## Crystals of space group Pmm2: mean nearest-neighbour distances

For this report, 15 crystals of space group Pmm2 were studied. Their mean nearest-neighbour distances, as calculated with PET-MAD-S 1.6 in UPET, are shown in the table. The column with the mean atomic mass follows from the formula alone and is not a calculated result.

```json
[
  {"crystal": "Al2GaInAsP3", "mean atomic mass (u)": 50.79, "mean nearest-neighbour distance (Å)": 2.40},
  {"crystal": "Nb4CN3", "mean atomic mass (u)": 53.21, "mean nearest-neighbour distance (Å)": 2.20},
  {"crystal": "Ag6SnSb", "mean atomic mass (u)": 110.96, "mean nearest-neighbour distance (Å)": 2.96},
  {"crystal": "Ag2AuPd", "mean atomic mass (u)": 129.78, "mean nearest-neighbour distance (Å)": 2.83},
  {"crystal": "NaScHf2O6", "mean atomic mass (u)": 52.09, "mean nearest-neighbour distance (Å)": 2.08},
  {"crystal": "AlGa3Sb2As2", "mean atomic mass (u)": 78.69, "mean nearest-neighbour distance (Å)": 2.54},
  {"crystal": "Ag6SiSb", "mean atomic mass (u)": 99.63, "mean nearest-neighbour distance (Å)": 2.85},
  {"crystal": "W3MoO12", "mean atomic mass (u)": 52.47, "mean nearest-neighbour distance (Å)": 1.81},
  {"crystal": "HfTaNb2Si4", "mean atomic mass (u)": 82.20, "mean nearest-neighbour distance (Å)": 2.61},
  {"crystal": "CdHg3Te3S", "mean atomic mass (u)": 141.13, "mean nearest-neighbour distance (Å)": 2.71},
  {"crystal": "AlGaIn2P4", "mean atomic mass (u)": 56.28, "mean nearest-neighbour distance (Å)": 2.42},
  {"crystal": "Ti2NbWSi4", "mean atomic mass (u)": 60.60, "mean nearest-neighbour distance (Å)": 2.62},
  {"crystal": "Y2HfNb", "mean atomic mass (u)": 112.30, "mean nearest-neighbour distance (Å)": 3.07},
  {"crystal": "Cs2Pb2IBr2Cl3", "mean atomic mass (u)": 107.33, "mean nearest-neighbour distance (Å)": 3.11},
  {"crystal": "AlGaTeS2", "mean atomic mass (u)": 57.69, "mean nearest-neighbour distance (Å)": 2.35}
]
```

The mean nearest-neighbour distance ranges from 1.81 Å for W3MoO12 up to 3.11 Å for Cs2Pb2IBr2Cl3. On the whole, the mean nearest-neighbour distance tends to be larger where the mean atomic mass is higher. An exception is CdHg3Te3S: its mean atomic mass is higher than that of Cs2Pb2IBr2Cl3 (141.13 u against 107.33 u), yet its mean nearest-neighbour distance is smaller (2.71 Å against 3.11 Å).